# Crystals of space group P6/mmm and their volume per atom, formation energy and density

So what we're looking at is volume per atom, formation energy and density for 11 crystals of space group P6/mmm, all calculated with MACE-MPA-0 in MACE.

```json
[
  {"crystal": "In2Ni3Ag", "volume per atom (Å³)": 17.333, "formation energy (eV/atom)": 0.034, "density (g/cm³)": 8.200},
  {"crystal": "NbIr6Ge6", "volume per atom (Å³)": 15.796, "formation energy (eV/atom)": -0.111, "density (g/cm³)": 13.601},
  {"crystal": "BaSi2", "volume per atom (Å³)": 25.651, "formation energy (eV/atom)": -0.324, "density (g/cm³)": 4.175},
  {"crystal": "EuYAl6Ru4", "volume per atom (Å³)": 17.545, "formation energy (eV/atom)": -0.518, "density (g/cm³)": 6.365},
  {"crystal": "ScAl2", "volume per atom (Å³)": 18.281, "formation energy (eV/atom)": -0.461, "density (g/cm³)": 2.995},
  {"crystal": "BaNbIr6Si4", "volume per atom (Å³)": 16.492, "formation energy (eV/atom)": -0.380, "density (g/cm³)": 12.551},
  {"crystal": "BaHfIr6Si4", "volume per atom (Å³)": 16.662, "formation energy (eV/atom)": -0.572, "density (g/cm³)": 13.134},
  {"crystal": "KNi2Hg9", "volume per atom (Å³)": 25.172, "formation energy (eV/atom)": 0.033, "density (g/cm³)": 10.785},
  {"crystal": "BaTiIr6Si4", "volume per atom (Å³)": 16.529, "formation energy (eV/atom)": -0.467, "density (g/cm³)": 12.146},
  {"crystal": "ScZn5", "volume per atom (Å³)": 15.962, "formation energy (eV/atom)": -0.211, "density (g/cm³)": 6.447},
  {"crystal": "BaZrIr6Si4", "volume per atom (Å³)": 16.748, "formation energy (eV/atom)": -0.618, "density (g/cm³)": 12.345}
]
```

The density spans from 2.995 g/cm³ for ScAl2 up to 13.601 g/cm³ for NbIr6Ge6. A crystal with a higher density here usually has a smaller volume per atom, though it isn't a strict rule.

Not every crystal fits, though. BaZrIr6Si4 has a density of 12.345 g/cm³ against 6.447 g/cm³ for ScZn5, but its volume per atom, at 16.748 Å³, is larger than the 15.962 Å³ of ScZn5. Here the heavier atoms win. BaZrIr6Si4 has a mean atomic mass of 124.52 u against 61.98 u for ScZn5, and that is why it ends up denser despite its larger volume per atom. There is another exception in KNi2Hg9 and EuYAl6Ru4. Of the two, KNi2Hg9 has the higher density, 10.785 g/cm³ against 6.365 g/cm³, yet its volume per atom is larger than that of EuYAl6Ru4: 25.172 Å³ compared with 17.545 Å³. For KNi2Hg9, the volume per atom is larger than for EuYAl6Ru4, yet the density is higher. Since density is mean atomic mass over volume per atom, the heavier average atom of KNi2Hg9 (163.48 u compared with 67.25 u) accounts for this. For the density, the 5 crystals that contain iridium give a mean of 12.755 g/cm³, and all the others a mean of 6.495 g/cm³.